Calculated values (PBE, Elk 10.4.9) of the densities of states near the Fermi level are listed for 9 crystals of four elements. Structures: relaxed with PBEsol before these calculations. Unlike the other columns, the mean atomic mass is not a result of the calculations but of the formula.

\begin{tabular}{lrrr}
\hline
crystal & structure & mean atomic mass (u) & DOS within 0.2 eV of the Fermi level (states/eV per atom) \\
\hline
GaInSbN & R3m & 80.08 & 0.20 \\
GaCuSO & P3m1 & 45.33 & 0.29 \\
CrMoCN & P-6m2 & 43.49 & 0.37 \\
ZnInNiBi & P3m1 & 111.97 & 0.39 \\
TiWSi2Ge2 & C2 & 72.19 & 0.41 \\
CsScBr2Cl & P4/mmm & 74.62 & 0.53 \\
HfTaCo4Ge4 & Cmmm & 88.57 & 0.57 \\
LuYMgOs & F-43m & 119.60 & 0.60 \\
TaIrWMo & F-43m & 163.24 & 1.01 \\
\hline
\end{tabular}

The density of states near the Fermi level is highest for TaIrWMo (1.01 states/eV per atom) and lowest for GaInSbN (0.20 states/eV per atom). In most cases, the crystal with the higher mean atomic mass also has the higher density of states near the Fermi level. GaInSbN and CrMoCN go against this. GaInSbN has the higher mean atomic mass (80.08 u against 43.49 u), yet its density of states near the Fermi level is lower: 0.20 states/eV per atom against 0.37 states/eV per atom. The tendency fails for ZnInNiBi and CsScBr2Cl too: with 111.97 u against 74.62 u, ZnInNiBi has the higher mean atomic mass, but with 0.39 states/eV per atom against 0.53 states/eV per atom, its density of states near the Fermi level is lower than that of CsScBr2Cl. The calculations say nothing about whether every one of these crystals can be made. Some have only been described on paper.